Calculated density, mean nearest-neighbour distance and band gap of crystals that contain zinc

Using PW91 as implemented in VASP, the density, mean nearest-neighbour distance and band gap were computed for 13 crystals that contain zinc. The table summarizes these values.

| crystal | density (g/cm³) | mean nearest-neighbour distance (Å) | band gap (eV) |
|---|---|---|---|
| Li2Zn (R3m) | 2.6 | 2.80 | 0.000 |
| ZnS (wurtzite) | 4.0 | 2.36 | 2.068 |
| ZnSe (wurtzite) | 5.1 | 2.48 | 1.175 |
| Zn2SiGeN4 (Pc) | 5.3 | 1.86 | 2.381 |
| ZnTe (zinc blende) | 5.4 | 2.68 | 1.070 |
| MgZnSnO4 (Imma) | 5.5 | 2.03 | 0.877 |
| ZnO (zinc blende) | 5.5 | 2.00 | 0.646 |
| Zn4Si2GeSnN8 (P1) | 5.5 | 1.87 | 1.737 |
| ZnGeN2 (P3m1) | 5.8 | 1.89 | 0.000 |
| Zn4PtTe4Se (P4mm) | 7.1 | 2.69 | 0.000 |
| YZnAu (I4mm) | 9.3 | 2.96 | 0.000 |
| YZnPt (I4mm) | 9.9 | 2.86 | 0.000 |
| ZnAgPt2 (P4/mmm) | 14.8 | 2.80 | 0.000 |

Of all the entries, Zn2SiGeN4 shows the smallest mean nearest-neighbour distance and YZnAu the largest, with values of 1.86 Å and 2.96 Å respectively. A larger band gap usually goes together with a smaller mean nearest-neighbour distance in this table. A case that does not fit is that of ZnTe and ZnGeN2. The band gap is 1.070 eV for ZnTe and 0.000 eV for ZnGeN2, and the mean nearest-neighbour distance is 2.68 Å and 1.89 Å, so the crystal with the larger band gap here has the larger mean nearest-neighbour distance. The same kind of departure appears when ZnSe is compared with ZnO. At 1.175 eV, the band gap of ZnSe is larger than that of ZnO, which is 0.646 eV, but the mean nearest-neighbour distance of ZnSe, at 2.48 Å, is larger than the value of 2.00 Å for ZnO.

A calculation of this kind does not reveal whether a crystal can be made. Some of the crystals considered here exist only on paper.